Listed below are 9 films that contain phosphorus, each with its ionisation energy, mean nearest-neighbour distance and band gap, all calculated with PBEsol as implemented in the unnamed plane-wave code.

| crystal | crystal structure | film | ionisation energy (eV) | mean nearest-neighbour distance (Å) | band gap (eV) |
|---|---|---|---|---|---|
| AlP(110) | zinc blende | 13.6 Å | 5.721 | 2.35 | 0.94 |
| GaAlP2(010) | Pmc2_1 | 20.0 Å | 5.422 | 2.34 | 1.52 |
| In4As2PN(11-20) | R3m | 4.1 Å | 5.368 | 2.37 | 1.55 |
| In2AsP(110) | – | 9 Å, P at the surface | 5.130 | 2.56 | 0.89 |
| Ga2AsP(110) | I-42d | 9.8 Å | 5.112 | 2.36 | 0.75 |
| In3AsP2(010) | Imm2 | 12.6 Å | 5.051 | 2.55 | 0.80 |
| Be5Sn5As4P6(110) | – | 10 Å, As at the surface | 4.919 | 2.25 | 0.23 |
| Al2SbP(11-20) | R3m | 18.5 Å | 4.736 | 2.43 | 0.30 |
| Mg3P2(11-20) | P-3m1 | 12.4 Å | 4.314 | 2.55 | 0.92 |

A larger band gap is, for the most part, accompanied by a higher ionisation energy. Mg3P2(11-20) departs from this trend. Its band gap is larger than that of Ga2AsP(110) (0.92 eV against 0.75 eV), yet its ionisation energy is lower (4.314 eV against 5.112 eV). The band gap is largest for In4As2PN(11-20), at 1.55 eV, and smallest for Be5Sn5As4P6(110), at 0.23 eV.